Here we collect calculated mean nearest-neighbour distance, minimum optical phonon frequency and maximum zone-centre phonon frequency without LO shift for 11 crystals that contain hafnium. The calculations used LDA and were run in VASP. The mean atomic mass in the table is not a result of the calculations. It follows directly from the formula.

```
crystal       structure  mean nearest-neighbour distance (Å)  mean atomic mass (u)  min. optical phonon at Γ (cm⁻¹)  max. phonon at Γ, no LO shift (cm⁻¹)
Sr2HfPbO6         Fm-3m                                2.207                 65.69                           -199.6                                854.31
Mg2HfPbO6          Amm2                                1.962                 53.03                           -158.5                                884.24
HfWO4             I-4m2                                2.000                 71.05                            -78.1                                637.31
ZrHf2TiSe8        P-42m                                2.566                 93.99                            -45.9                                261.51
ZrHf2TiS8         P-42m                                2.431                 62.71                            -33.9                                390.99
HfCo2       cubic Laves                                2.504                 98.79                            105.2                                338.55
HfWN               P31m                                2.113                125.45                            108.7                                655.66
ZrHf2TiO8         P-42m                                1.977                 52.01                            109.9                                742.98
HfO2             P2_1/c                                2.054                 70.16                            125.7                                783.47
ZrHfC2           P4/mmm                                2.306                 73.43                            188.9                                572.48
HfS             WC type                                2.563                105.28                            320.6                                330.04
```

The mean nearest-neighbour distance and the maximum zone-centre phonon frequency without LO shift tend to move in opposite directions here: a larger mean nearest-neighbour distance usually comes with a lower maximum zone-centre phonon frequency without LO shift. Sr2HfPbO6 and HfWO4 go against this trend. Sr2HfPbO6 has the larger mean nearest-neighbour distance of the two (2.207 Å against 2.000 Å), yet its maximum zone-centre phonon frequency without LO shift (854.31 cm⁻¹) is higher than that of HfWO4 (637.31 cm⁻¹). Down the group, the maximum zone-centre phonon frequency without LO shift falls steadily: ZrHf2TiO8 742.98 cm⁻¹, ZrHf2TiS8 390.99 cm⁻¹, ZrHf2TiSe8 261.51 cm⁻¹.

When a negative frequency appears in the phonon table, it should not be taken literally. It marks an imaginary frequency, and that in turn means the structure is not stable as it stands.